Computed values for cobalt vacancies: outward shift of the neighbours, maximum atomic spin moment and defect formation energy

The table below covers 9 cobalt vacancies. For each one it gives the outward shift of the neighbours, maximum atomic spin moment and defect formation energy as I computed them with r2SCAN in the unnamed plane-wave code.

| crystal | crystal structure | defect | mean outward shift of neighbours (Å) | max. spin moment of an atom (μB) | defect formation energy (eV) |
|---|---|---|---|---|---|
| TaCo4Ir | F-43m | Co vacancy, cell of 23 atoms | -0.104 | 1.88 | 1.3 |
| Th2Co17 | R-3m | Co vacancy (site 3 of 4), cell of 37 atoms | -0.077 | 1.94 | 1.6 |
| Al3FeCo4 | Im-3m | Co vacancy, cell of 31 atoms | -0.024 | 2.88 | 1.8 |
| Co5Ni4 | I4/mmm | Co vacancy (next to 6 Co and 6 Ni), cell of 26 atoms | -0.011 | 2.06 | 1.8 |
| FeCo2Ni | P3m1 | Co vacancy (next to 9 Co and 3 Fe), cell of 35 atoms | -0.027 | 2.84 | 2.0 |
| VAlCo2 | Heusler | Co vacancy, cell of 31 atoms | -0.061 | 1.22 | 2.0 |
| TiCoSb | half-Heusler | Co vacancy, cell of 23 atoms | -0.036 | 0.27 | 2.1 |
| Al2CoO4 | spinel | Co vacancy, cell of 55 atoms | 0.077 | 2.59 | 3.6 |
| LiCoO2 | R-3m | Co vacancy, cell of 27 atoms | 0.165 | 0.33 | 3.9 |

I get the largest outward shift of the neighbours for the Co vacancy in LiCoO2, 0.165 Å, and the smallest outward shift of the neighbours for the Co vacancy in TaCo4Ir, -0.104 Å. As a rough trend, the entries with a larger outward shift of the neighbours also have a higher defect formation energy. One case that doesn't fit is the Co vacancy in Co5Ni4 compared with the Co vacancy in TiCoSb. The outward shift of the neighbours of the Co vacancy in Co5Ni4 is -0.011 Å and that of the Co vacancy in TiCoSb is -0.036 Å, but the defect formation energy of the Co vacancy in Co5Ni4 (1.8 eV) is lower than the 2.1 eV of the Co vacancy in TiCoSb.

The defect energies are for neutral defects, with atoms exchanged with the pure elements.